For 7 crystals of four elements, the formation energy, mean nearest-neighbour distance and density were calculated with SevenNet-0+D3(BJ). The calculations were done in SevenNet. The table shows the results. The calculations did not produce the mean atomic mass. It was worked out from the formula.

| crystal | formation energy (eV/atom) | mean nearest-neighbour distance (Å) | mean atomic mass (u) | density (g/cm³) |
|---|---|---|---|---|
| KNbSb2O6 (P4mm) | -1.708 | 2.09 | 47.2 | 4.793 |
| BaSr3Zr4O12 (Im-3m) | -3.315 | 2.27 | 47.9 | 5.403 |
| Sr2HfTiO6 (Amm2) | -3.371 | 2.09 | 49.8 | 6.276 |
| ZrTiPb2O6 (P2_1/c) | -2.444 | 2.12 | 64.9 | 8.127 |
| Cu2BiSbO4 (P2_1/m) | -0.799 | 2.04 | 65.2 | 7.823 |
| Zn2HgSeS2 (Imm2) | -0.590 | 2.39 | 79.1 | 5.846 |
| SrLi3InTe4 (P-43m) | -0.707 | 2.86 | 81.5 | 4.133 |

Zn2HgSeS2 has a formation energy of -0.590 eV/atom. This is the highest formation energy in the table. Sr2HfTiO6 has the lowest formation energy, at -3.371 eV/atom. When the mean atomic mass is higher, the formation energy is usually higher too.

Comparing Sr2HfTiO6 and KNbSb2O6 shows an exception. The mean atomic mass is higher for Sr2HfTiO6 (49.8 u) than for KNbSb2O6 (47.2 u). The formation energy, however, is lower for Sr2HfTiO6 (-3.371 eV/atom) than for KNbSb2O6 (-1.708 eV/atom). A mean formation energy of -2.464 eV/atom is found for the 3 crystals that contain strontium. The remaining crystals give a mean of -1.385 eV/atom.